### Calculated electron affinity and minimum direct gap for films with (11-20) faces

We now look at 10 films with (11-20) faces. Their electron affinity and minimum direct gap, as given below, come from PBEsol calculations carried out in GPAW 26.7.0 with local orbitals. The crystal structures used here had been relaxed beforehand with PBE.

\begin{tabular}{lrrrr}
\hline
crystal & crystal structure & film & electron affinity (eV) & minimum direct gap (eV) \\
\hline
MgCd2Te2Se(11-20) & P3m1 & 4.5 Å & 3.4 & 2.33 \\
Al2SbAs(11-20) & P3m1 & 4.2 Å & 3.6 & 1.82 \\
TlBiSe2(11-20) & R-3m & 4.3 Å & 3.2 & 1.72 \\
SrZn2Sb2(11-20) & P-3m1 & 4.6 Å & 3.1 & 1.56 \\
Al5Ga3In2N10(11-20) & – & 8 Å, In at the surface & 4.0 & 1.33 \\
GaInSb2(11-20) & P3m1 & 9.1 Å & 3.7 & 1.04 \\
Pb3TeSeS(11-20) & P3m1 & 6.6 Å & 3.8 & 0.92 \\
GeSn3C2(11-20) & P3m1 & 3.8 Å & 4.1 & 0.68 \\
InN(11-20) & wurtzite & 7.1 Å & 4.9 & 0.64 \\
AlGa2As2P(11-20) & P3m1 & 6.0 Å & 4.9 & 0.56 \\
\hline
\end{tabular}

For the 3 crystals that contain selenium, the mean electron affinity comes to 3.5 eV. The remaining crystals average 4.0 eV. Crystals with a larger electron affinity mostly have a smaller minimum direct gap, although this is a tendency rather than a strict rule. An exception appears with MgCd2Te2Se(11-20) and SrZn2Sb2(11-20). The minimum direct gap of MgCd2Te2Se(11-20) is larger (2.33 eV, against 1.56 eV for SrZn2Sb2(11-20)), even though MgCd2Te2Se(11-20) has the larger electron affinity (3.4 eV, against 3.1 eV).